### Films that contain lanthanum compared by mean nearest-neighbour distance and work function

The table below lists the mean nearest-neighbour distance and work function of 11 films that contain lanthanum, as calculated with PBE in Quantum ESPRESSO.

| crystal | crystal structure | film | mean nearest-neighbour distance (Å) | work function (eV) |
|---|---|---|---|---|
| La3Y(0001) | P6_3/mmc | 12.0 Å | 3.5671 | 3.208 |
| Ca2LaY(0001) | – | 9 Å, Ca at the surface | 3.5479 | 2.986 |
| LaPb3(111) | Cu3Au type | 8.6 Å | 3.4417 | 3.661 |
| LaSc2(0001) | – | 9 Å, Sc at the surface | 3.4368 | 3.288 |
| La9Al2In(111) | – | 9 Å, Al at the surface | 3.3836 | 2.986 |
| LaSb(001) | rock salt | 6.5 Å | 3.2083 | 3.796 |
| LaAs(001) | rock salt | 15.5 Å | 3.0527 | 3.705 |
| LaSe(001) | rock salt | 15.3 Å | 3.0016 | 2.525 |
| LaAu2Si2(100) | I4/mmm | 8.8 Å | 2.6301 | 4.000 |
| LaNiSi(110) | I4_1md | 5.9 Å | 2.4895 | 3.299 |
| LaC2(110) | I4/mmm | 5.6 Å | 1.7465 | 2.219 |

The work function ranges from 2.219 eV for LaC2(110) to 4.000 eV for LaAu2Si2(100). For this set of crystals, knowing the work function gives little indication of the mean nearest-neighbour distance. LaSc2(0001) and LaNiSi(110) have nearly the same work function, 3.288 eV and 3.299 eV, yet differ clearly in mean nearest-neighbour distance, with 3.4368 Å against 2.4895 Å.